# Worked example: change in volume per atom, density of states near the Fermi level and distance to the site's neighbours for point defects in crystals that contain tin

The change in volume per atom, density of states near the Fermi level and distance to the site's neighbours of 7 point defects in crystals that contain tin are given below. These values come from calculations with PBEsol in GPAW 26.7.0.

```
crystal,crystal structure,defect,change in volume (%),DOS within 0.4 eV of the Fermi level (states/eV per atom),mean distance to neighbours (Å)
Si3Sn,Pmma,25% Ga,-2.514,0.085,2.548
RuSn2,I4/mcm,6.25% As,-1.154,0.591,3.172
GeSn,Pm,12.5% P,-0.676,0.160,2.539
SnC,R-3m,"Sb-doped, cell of 28 atoms",0.228,0.210,2.215
Ge5Sn,Imm2,"10% As, +1.6% biaxial strain in the (100) plane",0.615,0.247,2.610
SrLiSn,P6_3/mmc,25% In,1.403,0.297,2.938
SiSn,P3m1,25% Al,2.054,0.217,2.608
```

A tendency appears when we sort by the density of states near the Fermi level. As the density of states near the Fermi level becomes higher, the distance to the site's neighbours mostly becomes larger. An example against the trend is Sb-doped SnC compared with Si3Sn with 25% Ga. With 0.210 states/eV per atom against 0.085 states/eV per atom, Sb-doped SnC has the higher density of states near the Fermi level. Its distance to the site's neighbours, however, is smaller: 2.215 Å against 2.548 Å. Of all the crystals, RuSn2 with 6.25% As has the largest distance to the site's neighbours, with 3.172 Å. At the other end stands Sb-doped SnC, with 2.215 Å.